### Calculated mean nearest-neighbour distance and band gap of crystals of space group C2 that contain arsenic

This table contains calculated mean nearest-neighbour distance and band gap for 11 crystals of space group C2 that contain arsenic. Method: r2SCAN. Program: VASP. Some of these crystals exist only on paper, and calculations of this kind do not show which of them can be made.

```
crystal,mean nearest-neighbour distance (Å),band gap (eV)
B3AsO6,1.41,5.1
Ga3AsP2O12,1.62,4.5
Pb3As2O8,1.87,3.9
B5As2P3,1.98,1.4
Zn2Ge2AsP3,2.35,1.3
Mg2Ge2SbAs3,2.51,0.9
AlGa3In2Sb2As4,2.54,0.3
In4B2Sb3As3,2.35,0.3
Zn4Si3GeAs8,2.37,0.0
Mg2Hg2GePb3As8,2.58,0.0
Nb4AsN3,2.28,0.0
```

Crystals with a larger mean nearest-neighbour distance tend to have a smaller band gap. Against the trend, Mg2Ge2SbAs3, although its mean nearest-neighbour distance (2.51 Å) is larger than that of Nb4AsN3 (2.28 Å), has a band gap of 0.9 eV, which is larger than the 0.0 eV of Nb4AsN3. The comparison of AlGa3In2Sb2As4 with Zn4Si3GeAs8 is also not in line with the tendency: AlGa3In2Sb2As4 has the larger mean nearest-neighbour distance of the two (2.54 Å for AlGa3In2Sb2As4, 2.37 Å for Zn4Si3GeAs8), and nevertheless its band gap is larger (0.3 eV for AlGa3In2Sb2As4, 0.0 eV for Zn4Si3GeAs8).